We look at 17 films with (100) faces that contain ruthenium. Their mean nearest-neighbour distance and work function were calculated with r2SCAN. The code was VASP.

\begin{tabular}{lrrrr}
\hline
crystal & crystal structure & film & mean nearest-neighbour distance (Å) & work function (eV) \\
\hline
NiRuSiGe(100) & P2\_1 & 4.6 Å & 2.3318 & 4.443 \\
RuWO4(100) & Cmmm & 6.8 Å & 1.8957 & 5.847 \\
RuB2(100) & Pmmn & 8.6 Å & 1.8855 & 5.035 \\
RuO2(100) & rutile & 6.7 Å & 1.9105 & 5.785 \\
NiRuMo(100) & C2/m & 9.3 Å & 2.4718 & 4.415 \\
RuRe3(100) & Imm2 & 6.8 Å & 2.5698 & 4.565 \\
TiRuO4(100) & P-42\_1m & 9.3 Å & 1.8666 & 6.479 \\
PtRu(100) & Pmn2\_1 & 4.1 Å & 2.4696 & 5.130 \\
RuC2(100) & Pmmn & 6.4 Å & 1.6320 & 4.747 \\
IrRu3(100) & Imm2 & 4.1 Å & 2.4656 & 4.594 \\
Ru2SiGe(100) & P2\_1 & 9.5 Å & 2.4338 & 4.619 \\
GaRu3(100) & I4/mmm & 7.4 Å & 2.5507 & 4.830 \\
Al4CuRu(100) & I422 & 11.9 Å & 2.4784 & 4.266 \\
Al2Ru(100) & I4/mmm & 12.5 Å & 2.5579 & 4.283 \\
Al6CuRu2(100) & C2/m & 8.4 Å & 2.5523 & 3.870 \\
Al3Cu3Ru4(100) & C2/m & 14.5 Å & 2.5058 & 4.023 \\
Al4RuMo(100) & Cmmm & 9.0 Å & 2.6005 & 4.405 \\
\hline
\end{tabular}

- The largest work function in the table belongs to TiRuO4(100). The smallest belongs to Al6CuRu2(100).
- Compare work function and mean nearest-neighbour distance. In most cases, the crystal with the larger work function has the smaller mean nearest-neighbour distance.
- The tendency does not hold for RuRe3(100) and Al4CuRu(100). The work function is 4.565 eV for RuRe3(100) and 4.266 eV for Al4CuRu(100). The mean nearest-neighbour distance is 2.5698 Å for RuRe3(100) and 2.4784 Å for Al4CuRu(100), so larger for RuRe3(100).
- 3 crystals here contain oxygen. Their mean work function is 6.037 eV. For the others, it is 4.516 eV.
- Compare RuC2(100) and GaRu3(100). The work function is almost equal (4.747 eV, 4.830 eV). The mean nearest-neighbour distance is not (1.6320 Å, 2.5507 Å).